Calculated longitudinal speed of sound and bulk modulus of crystals that contain chlorine

The table below gives the longitudinal speed of sound and bulk modulus of 11 crystals that contain chlorine, all calculated with SevenNet-l3i5+D3(BJ) in SevenNet 0.13.0.

| crystal | structure | longitudinal speed of sound (km/s) | bulk modulus (GPa) |
|---|---|---|---|
| Cs3MgCl5 | I4/mcm | 2.7 | 13.34 |
| Hg3Sb2S2Cl8 | C2/m | 2.8 | 25.68 |
| Hg3BiSbS2Cl8 | Cm | 2.8 | 28.54 |
| Mg3Bi2S2Cl8 | C2/m | 3.4 | 30.90 |
| Cd3Bi2S2Cl8 | C2/m | 3.1 | 31.67 |
| LiBiSCl2 | Cmcm | 3.3 | 32.56 |
| BaSrCl2F2 | Imma | 4.1 | 46.30 |
| BaSr3Cl4F4 | I4mm | 4.4 | 49.78 |
| YBe2N2Cl | P-6m2 | 7.2 | 139.54 |
| ScBe2N2Cl | P-6m2 | 9.0 | 174.67 |
| Be2InN2Cl | P-6m2 | 7.6 | 190.99 |

The longitudinal speed of sound is highest for ScBe2N2Cl and lowest for Cs3MgCl5, the two values being 9.0 km/s and 2.7 km/s. A higher longitudinal speed of sound generally goes with a higher bulk modulus in this table, with some exceptions. The tendency does not hold for Mg3Bi2S2Cl8 and Cd3Bi2S2Cl8. With a longitudinal speed of sound of 3.4 km/s, Mg3Bi2S2Cl8 exceeds Cd3Bi2S2Cl8 (3.1 km/s), while its bulk modulus of 30.90 GPa is lower than the 31.67 GPa of Cd3Bi2S2Cl8. Crystals that contain beryllium, 3 in number, show a mean longitudinal speed of sound of 7.9 km/s, compared with 3.3 km/s for the rest.

These calculations say nothing about whether each crystal can be prepared, and some of them exist only on paper.